Table of surface energy, density of states near the Fermi level and mean nearest-neighbour distance for films that contain magnesium

The surface energy, density of states near the Fermi level and mean nearest-neighbour distance given here for 13 films that contain magnesium are results of PBE calculations carried out with VASP 6.6.1.

```
crystal	crystal structure	film	surface energy (J/m²)	DOS within 0.2 eV of the Fermi level (states/eV per atom)	mean nearest-neighbour distance (Å)
MgW(100)	Cmmm	6.7 Å	1.8	1.033	2.6834
Mg3Ru2(001)	P4_132	3.5 Å	1.4	1.019	2.6281
MgMn2Ir(100)	Ama2	9.0 Å	1.4	0.987	2.6503
MgHf(11-20)	WC type	6.1 Å	1.3	1.332	2.9324
MgNi2AgGe2(100)	Pmn2_1	8.1 Å	1.1	0.533	2.4709
MgNi2Sn(110)	Heusler	8.7 Å	1.0	0.580	2.6034
MgAl2(0001)	CdI2 type	7.2 Å	0.9	0.612	2.9839
MgAu(110)	CsCl type	14.0 Å	0.8	0.302	2.8355
MgNiBi(110)	half-Heusler	4.4 Å	0.8	0.802	2.5383
Mg2Zn(10-10)	P-62m	13.9 Å	0.7	0.391	2.8345
Mg2Cd(001)	Cmcm	7.6 Å	0.6	0.455	3.0749
MgIn(101)	P4/mmm	13.1 Å	0.4	0.471	3.1728
BaMg2N2(110)	P2/m	8.0 Å	0.2	0.187	2.1747
```

A tendency is seen for the density of states near the Fermi level to be higher in crystals whose surface energy is higher. MgNi2AgGe2(100) does not follow this tendency. Compared with MgNiBi(110), it has the higher surface energy (1.1 J/m² against 0.8 J/m²), but the lower density of states near the Fermi level (0.533 states/eV per atom against 0.802 states/eV per atom). A further exception is found for MgAu(110) and MgIn(101): the surface energy of MgAu(110) is higher (0.8 J/m² against 0.4 J/m²), yet its density of states near the Fermi level is lower than that of MgIn(101) (0.302 states/eV per atom against 0.471 states/eV per atom). A density of states near the Fermi level of 1.332 states/eV per atom is calculated for MgHf(11-20), the highest value in the table. The lowest, 0.187 states/eV per atom, belongs to BaMg2N2(110).